Sheets that contain zinc: ionisation energy, electron affinity and minimum direct gap

I calculated the ionisation energy, electron affinity and minimum direct gap of 14 sheets that contain zinc with HSE06@PBE, running GPAW, and set out the values in the table below. The geometries come from an earlier relaxation with PBE+D3(BJ).

```
crystal           form  ionisation energy (eV)  electron affinity (eV)  minimum direct gap (eV)
ZnCd3Se4      2 layers                    6.42                   4.215                    2.201
MgZnBr4       3 layers                    7.94                   3.321                    4.706
ZnPS3         3 layers                    6.70                   3.484                    3.505
MgZnI4        2 layers                    6.73                   3.867                    3.181
ZnSn2O3       2 layers                    4.81                   2.968                    1.913
ZnWO4     single layer                    8.98                   3.515                    5.509
ZnGeBr6       2 layers                    7.74                   5.317                    2.434
ZnCd2Cl6  single layer                    8.87                   3.497                    5.373
ZnCdBr4       2 layers                    7.83                   3.622                    4.231
MgZnCl4       4 layers                    8.93                   3.021                    5.979
ZnSe          2 layers                    6.39                   3.419                    2.970
ZnCl2         3 layers                    8.76                   3.324                    5.435
ZnCdCl4   single layer                    8.81                   3.379                    5.430
ZnSnBr6       2 layers                    7.93                   4.927                    3.034
```

I find that ionisation energy and minimum direct gap tend to rise together: where the ionisation energy is higher, the minimum direct gap is usually larger as well. I note an exception in ZnGeBr6 and ZnPS3. Although ZnGeBr6 has a higher ionisation energy (7.74 eV) than ZnPS3 (6.70 eV), its minimum direct gap of 2.434 eV is smaller than the 3.505 eV found for ZnPS3. Among the crystals that contain chlorine, of which there are 4, the minimum direct gap averages 5.554 eV, while among the rest it averages 3.368 eV.